The following table reports calculated maximum atomic spin moment and work function for 19 films with (11-20) faces, obtained with LDA in VASP 6.6.1. Structural relaxation had been carried out separately with PBEsol before the properties were computed.

```
crystal            crystal structure                    film  max. spin moment of an atom (μB)  work function (eV)
ZnCrTe2(11-20)                  R-3m                   5.9 Å                              3.77               4.619
MnBi(11-20)                NiAs type                   8.4 Å                              3.49               4.426
CrTe(11-20)                NiAs type                  10.1 Å                              3.35               4.442
Cr2SbTe(11-20)                 P-6m2                   8.0 Å                              3.17               4.678
TiCrSe2(11-20)                 P-3m1                   3.6 Å                              3.15               4.551
FeNi(11-20)                  WC type                   8.6 Å                              2.88               4.647
CrPtTe2(11-20)                 P-3m1                   4.2 Å                              2.64               4.645
Mn2Co2SiGe(11-20)              P-6m2                   7.9 Å                              2.33               5.043
CoNiPd(11-20)                      –  8 Å, Pd at the surface                              1.92               4.932
CoPt(11-20)                  WC type                   9.4 Å                              1.91               5.223
CoRh(11-20)                  WC type                   9.2 Å                              1.86               4.896
CoNi(11-20)                  WC type                   8.6 Å                              1.85               4.865
CoCu(11-20)                     R-3m                   8.6 Å                              1.71               4.825
Ta6Cr4C5(11-20)                    –  8 Å, Cr at the surface                              1.18               4.468
Al2Co(11-20)               CdI2 type                   6.9 Å                              0.92               4.335
Ni(11-20)                        hcp                   3.7 Å                              0.74               4.893
Co3Si2(11-20)                  P-6m2                   7.5 Å                              0.58               5.205
FePdSi4(11-20)                  R-3m                   3.8 Å                              0.51               4.999
V2C(11-20)                 CdI2 type                   7.2 Å                              0.44               3.999
```

No systematic correlation between the maximum atomic spin moment and the work function is apparent in these data. Averaged over the 4 crystals that contain tellurium, the maximum atomic spin moment is 3.23 μB, against 1.70 μB for the others.